In this section we compare 11 crystals of space group C2/c. With PBEsol in the unnamed code, we calculate their density and volume per atom, which the table lists. Unlike the other columns, the mean atomic mass is not a calculated result but follows from the formula.

| crystal | density (g/cm³) | mean atomic mass (u) | volume per atom (Å³) |
|---|---|---|---|
| Rb | 1.57 | 85.47 | 90.3 |
| La | 6.88 | 138.91 | 33.5 |
| In | 7.45 | 114.82 | 25.6 |
| H2CBr2 | 3.08 | 34.77 | 18.7 |
| Ga | 6.46 | 69.72 | 17.9 |
| PdP2 | 5.69 | 56.12 | 16.4 |
| LaNbO4 | 6.03 | 49.30 | 13.6 |
| P3N5 | 2.72 | 20.37 | 12.4 |
| Mg2NbN3 | 4.17 | 30.59 | 12.2 |
| LaMnO3 | 6.97 | 48.37 | 11.5 |
| V3O5 | 4.87 | 29.10 | 9.9 |

Most crystals follow one pattern here: the larger the volume per atom, the higher the mean atomic mass. H2CBr2 does not follow this trend. Its volume per atom is larger than that of PdP2 (18.7 Å³ against 16.4 Å³), but its mean atomic mass is lower (34.77 u against 56.12 u). The largest volume per atom we find is that of Rb, 90.3 Å³, and the smallest volume per atom is that of V3O5, 9.9 Å³.